Below are 13 point defects in crystals that contain molybdenum. Their distance to the site's neighbours, change in volume per atom and substitution energy were computed at the r2SCAN+D3(BJ)-ATM level with the unnamed plane-wave code.

```
crystal	crystal structure	defect	mean distance to neighbours (Å)	change in volume (%)	substitution energy (eV)
AuIrMo6	Pm-3	Li-doped, cell of 32 atoms	2.72	-1.3	0.3
MoSeS	R3m	As-doped, −3% biaxial strain in the (0001) plane, cell of 36 atoms	2.52	-0.7	2.3
CaMoO4	I4_1/a	V-doped, cell of 48 atoms	1.72	-0.3	1.4
WMo2Si6	C222	P-doped, cell of 36 atoms	2.61	0.1	1.2
SrMoO4	I4_1/a	Ta-doped, cell of 24 atoms	1.86	0.2	0.2
WMoN2	P3m1	C-doped, cell of 32 atoms	2.16	0.2	0.2
ZrMoS4	P-6m2	Cl-doped, −1.6% biaxial strain in the (0001) plane, cell of 24 atoms	2.61	0.3	-0.9
MoS2	R3m	Sb-doped, cell of 48 atoms	2.72	0.4	2.6
Mo2Te3Se	P3m1	Br-doped, cell of 24 atoms	2.66	0.8	0.8
Ga2Mo2C	P6_3/mmc	Sn-doped, cell of 40 atoms	2.92	1.2	0.3
MoP2	Cmc2_1	Zr-doped, cell of 36 atoms	2.59	1.9	-0.4
MoSe2	P6_3/mmc	Y-doped, cell of 24 atoms	2.71	4.3	0.3
ZnMoO4	P2/c	Hg-doped, cell of 24 atoms	2.28	5.0	3.1
```

The highest substitution energy in the table belongs to Hg-doped ZnMoO4, at 3.1 eV. The lowest belongs to Cl-doped ZrMoS4, at -0.9 eV. Plotting the change in volume per atom against the substitution energy would give a scattered picture. In this table the two show no clear connection.